## Band gap and mean nearest-neighbour distance in crystals that contain scandium

For this comparison I took 11 crystals that contain scandium and calculated their band gap and mean nearest-neighbour distance with PBEsol, using VASP 6.6.1. The mean atomic mass in the table follows from the formula alone, not from any calculation.

| crystal | band gap (eV) | mean nearest-neighbour distance (Å) | mean atomic mass (u) |
|---|---|---|---|
| ScTaIn2 (Cmmm) | 0.0 | 3.012 | 113.9 |
| LaScCu2Te2O2 (P4mm) | 0.4 | 2.409 | 74.8 |
| ScAlCdAg (F-43m) | 0.0 | 2.877 | 73.1 |
| ScBiO3 (P-3m1) | 1.7 | 2.219 | 60.4 |
| ScHfNi4Si4 (Cmmm) | 0.0 | 2.371 | 57.1 |
| Sc2InN3 (Amm2) | 1.1 | 2.137 | 41.1 |
| ScAgO3 (cubic perovskite) | 0.0 | 2.133 | 40.2 |
| MgSc2Ga2CdO8 (Pm) | 2.4 | 1.986 | 35.3 |
| Sc2CN (P4/mmm) | 0.0 | 2.275 | 29.0 |
| Sc5AlN6 (P-3m1) | 0.0 | 2.197 | 28.0 |
| Sc2BN3 (Immm) | 0.2 | 1.962 | 23.8 |

I see a general tendency for the mean atomic mass to be higher when the mean nearest-neighbour distance is larger. It is a tendency, not a law. The rule does not hold for Sc2CN compared with Sc2InN3. Its mean nearest-neighbour distance is larger (2.275 Å versus 2.137 Å), but its mean atomic mass is lower (29.0 u versus 41.1 u). Of all the crystals in the table, ScTaIn2 has the largest mean nearest-neighbour distance, 3.012 Å. The smallest mean nearest-neighbour distance, 1.962 Å, belongs to Sc2BN3. As is usual for PBEsol, the calculated band gaps are expected to be smaller than measured ones.